Using the unnamed code with r2SCAN+rVV10, we computed the distance to the site's neighbours and change in volume per atom for a set of 14 silicon-doped crystals, listed in the table that follows.

\begin{tabular}{lrrrr}
\hline
crystal & crystal structure & defect & mean distance to neighbours (Å) & change in volume (\%) \\
\hline
BiSb5Te6Se3 & Cm & Si-doped, cell of 30 atoms & 2.7736 & -1.91 \\
ZnSe & wurtzite & Si-doped, cell of 36 atoms & 2.6256 & 1.54 \\
Al4Ga2Sb5As & P3m1 & Si-doped, cell of 48 atoms & 2.6242 & 0.05 \\
GaInSbAs & Pmm2 & Si-doped, cell of 32 atoms & 2.5280 & 0.20 \\
SnSe2 & CdI2 type & Si-doped, cell of 27 atoms & 2.5266 & -2.51 \\
Fe & bcc & Si-doped, cell of 32 atoms & 2.4659 & -0.99 \\
ZnS & R3m & Si-doped, cell of 30 atoms & 2.4625 & 0.55 \\
WSe2 & P6\_3/mmc & Si-doped, cell of 24 atoms & 2.3994 & -0.07 \\
Ga3In2As5 & R3m & Si-doped, cell of 30 atoms & 2.3847 & -0.91 \\
LiNbO3 & R3c & Si-doped, cell of 40 atoms & 1.8102 & -0.43 \\
In2Ge2O7 & Fd-3m & Si-doped, cell of 44 atoms & 1.7946 & -1.15 \\
C & R-3m & Si-doped, cell of 64 atoms & 1.7354 & 2.02 \\
AlBPN & P-6m2 & Si-doped, cell of 36 atoms & 1.7037 & -3.80 \\
Ga4CdO7 & C2/c & Si-doped, cell of 24 atoms & 1.6491 & -0.27 \\
\hline
\end{tabular}

- The distance to the site's neighbours spans from 1.6491 Å for Si-doped Ga4CdO7 up to 2.7736 Å for Si-doped BiSb5Te6Se3.
- We see no clear connection between the change in volume per atom and the distance to the site's neighbours across these crystals.
- Splitting the table helps here: crystals that contain oxygen (3 of them) average 1.7513 Å in distance to the site's neighbours, the remaining ones 2.3845 Å.